Table of Debye temperature, formation energy, Young's modulus and volume per atom for crystals that contain germanium

Using UPET at the PET-OMat-S level, the Debye temperature, formation energy, Young's modulus and volume per atom were obtained for 10 crystals that contain germanium. They are listed below.

| crystal | structure | elastic Debye temperature (K) | formation energy (eV/atom) | Young's modulus (GPa) | volume per atom (Å³) |
|---|---|---|---|---|---|
| HfSi4GeN8 | P1 | 616.87 | -0.8820 | 225.91 | 10.9 |
| ZrNbSiGe | R3m | 340.04 | -0.4696 | 123.14 | 18.8 |
| Ni3Pt3SiGe2 | Pm | 252.48 | -0.4214 | 112.59 | 13.8 |
| ZrNiPt2Ge4 | Pm | 200.10 | -0.4093 | 66.30 | 17.1 |
| TiTaSi2Ge2 | F222 | 477.99 | -0.4000 | 241.67 | 15.4 |
| Na3LiGe8N12 | Cm | 589.27 | -0.2859 | 195.94 | 12.3 |
| Fe2SiGe | P2_1 | 551.27 | -0.2708 | 268.74 | 11.8 |
| RuGe2 | fluorite | 214.30 | -0.0405 | 59.96 | 17.5 |
| Si4Ge3SnPbC3 | Cm | 319.54 | 0.4593 | 89.43 | 17.8 |
| SiGe5C2 | P-42m | 438.37 | 0.4947 | 147.14 | 17.1 |

There is a general tendency for the Debye temperature to increase with the Young's modulus. TiTaSi2Ge2 and Na3LiGe8N12 go against this: TiTaSi2Ge2 has the higher Young's modulus (241.67 GPa against 195.94 GPa), yet its Debye temperature is lower (477.99 K against 589.27 K). HfSi4GeN8 has the highest Debye temperature in the table (616.87 K) and ZrNiPt2Ge4 the lowest (200.10 K).

Not every crystal here need be one that can be made, since some exist only on paper, and the calculations do not settle this.